The table below lists the change in volume per atom and distance to the site's neighbours of 16 point defects in crystals that contain lithium, all calculated with PBEsol in the unnamed plane-wave code.

| crystal | crystal structure | defect | change in volume (%) | mean distance to neighbours (Å) |
|---|---|---|---|---|
| LiVMnO4 | Cmcm | 12.5% N | -2.8 | 1.775 |
| Li3Bi | Fm-3m | S-doped, cell of 32 atoms | -2.3 | 2.697 |
| Li4MgHg2Ge | R3m | Ag-doped, cell of 32 atoms | -1.0 | 2.753 |
| NaLiCr2F8 | Immm | Co-doped, cell of 36 atoms | -0.1 | 1.995 |
| NaLiNb2O6 | R3 | H-doped, cell of 40 atoms | -0.1 | 2.186 |
| LiTa2AgO6 | R3 | Nb-doped, cell of 40 atoms | 0.0 | 1.997 |
| LiAlSi | P4/nmm | 6.25% Cd | 0.6 | 2.857 |
| LiOsO3 | R-3c | Ni-doped, cell of 40 atoms | 0.6 | 1.861 |
| KLiSe | P4/nmm | Zn-doped, cell of 48 atoms | 1.2 | 2.671 |
| Li3P | P6_3/mmc | 25% Ge, +2% biaxial strain in the (0001) plane | 2.3 | 2.731 |
| NaLiAl2O4 | C2/m | Ag-doped, cell of 32 atoms | 2.5 | 2.334 |
| Li5TiAs2N | P4/mmm | Sc-doped, cell of 36 atoms | 2.8 | 2.102 |
| KNaLi6Pb2O8 | P1 | Ag-doped, cell of 36 atoms | 2.8 | 2.268 |
| Li2MnO3 | C2/m | P-doped, cell of 36 atoms | 4.8 | 2.273 |
| LiNbO2 | P6_3/mmc | 6.25% Se | 6.2 | 2.384 |
| Li3N | P6/mmm | S-doped, cell of 32 atoms | 6.2 | 2.288 |

In this table, change in volume per atom and distance to the site's neighbours show no clear relation. Across the table, distances to the site's neighbours run from 1.775 Å for LiVMnO4 with 12.5% N to 2.857 Å for LiAlSi with 6.25% Cd.